Using Quantum ESPRESSO at the PBEsol level, we obtain the formation energy and minimum direct gap for 16 crystals that contain antimony. The table below summarizes them. We derive the mean atomic mass from the formula alone, not from the calculations.

```
crystal               formation energy (eV/atom)  mean atomic mass (u)  minimum direct gap (eV)
Al4SbP3 (Amm2)                           -0.4032                  40.3                     0.43
VFeSb (half-Heusler)                     -0.2454                  76.2                     0.96
InSbO4 (P3_121)                          -1.2289                  50.1                     1.78
Sr2NbSbO6 (Amm2)                         -2.5487                  48.6                     2.68
Al5In3Sb8 (P3m1)                         -0.0807                  90.8                     0.29
B7Sb4P3 (R3m)                             0.1692                  46.8                     0.80
Al3Ga4Sb7 (R3m)                          -0.1188                  86.6                     0.32
IrSbS (Pca2_1)                           -0.5338                 115.3                     1.47
Al5Sb3As2 (I-4m2)                        -0.2188                  65.0                     0.71
Ga3Sb2As5 (Imm2)                         -0.0832                  82.7                     0.86
Al4Sb3P (P-43m)                          -0.1893                  63.0                     0.87
LiAgSb2F12 (R-3m)                        -2.2256                  36.6                     1.82
Al6SbAs3P2 (P31m)                        -0.4161                  47.5                     1.63
K3SbO4 (P-43n)                           -1.5734                  37.9                     2.81
GaAlSb2 (Pmc2_1)                         -0.1101                  85.1                     0.45
Al7Sb4P3 (R3m)                           -0.2360                  54.9                     0.34
```

B7Sb4P3 shows the highest formation energy in the table (0.1692 eV/atom), while Sr2NbSbO6 shows the lowest (-2.5487 eV/atom). A larger minimum direct gap tends to go with a lower formation energy in this table. Compare Ga3Sb2As5 with Al7Sb4P3. The minimum direct gap of Ga3Sb2As5 is larger (0.86 eV against 0.34 eV), while its formation energy is higher (-0.0832 eV/atom against -0.2360 eV/atom). For the 3 crystals that contain oxygen, the formation energy averages -1.7837 eV/atom. The remaining crystals average -0.3609 eV/atom.